The substitution energy and density of states near the Fermi level of 14 phosphorus-doped crystals are given in the table. All of them were obtained from calculations with PBEsol in the unnamed code.

\begin{tabular}{lrrrr}
\hline
crystal & crystal structure & defect & substitution energy (eV) & DOS within 0.4 eV of the Fermi level (states/eV per atom) \\
\hline
BaRuO3 & P6\_3/mmc & P-doped, cell of 30 atoms & 4.20 & 0.62 \\
MgB2 & P6/mmm & P-doped, cell of 72 atoms & -0.44 & 0.22 \\
Ge7SnC4 & Cm & P-doped, cell of 36 atoms & 0.83 & 0.20 \\
Zr2TaSiC4 & P3m1 & P-doped, cell of 32 atoms & 1.27 & 0.36 \\
NbN & WC type & P-doped, cell of 36 atoms & 2.85 & 0.14 \\
ZrTe & WC type & P-doped, cell of 36 atoms & -0.45 & 0.34 \\
InAs & rock salt & P-doped, cell of 32 atoms & 0.09 & 0.55 \\
TaCr3CN3 & P3m1 & P-doped, cell of 32 atoms & 0.55 & 0.50 \\
Si5Pb3 & Pmm2 & P-doped, cell of 32 atoms & -0.28 & 0.37 \\
Si2GeSn & P3m1 & P-doped, cell of 36 atoms & -0.12 & 0.18 \\
TiTaC2 & R-3m & P-doped, cell of 28 atoms & 1.41 & 0.31 \\
Si3C & Imm2 & P-doped, cell of 32 atoms & 0.92 & 0.17 \\
Ba2TiNbO6 & P4/mmm & P-doped, cell of 30 atoms & 5.97 & 0.18 \\
BaCu6As2 & P4/mmm & P-doped, cell of 36 atoms & -0.25 & 0.30 \\
\hline
\end{tabular}

P-doped BaRuO3 has the highest density of states near the Fermi level in the table, at 0.62 states/eV per atom. The lowest density of states near the Fermi level belongs to P-doped NbN, at 0.14 states/eV per atom. In this table the density of states near the Fermi level and the substitution energy show no clear relation to each other.

The defects are neutral, and their energies refer to atoms exchanged with the pure elements.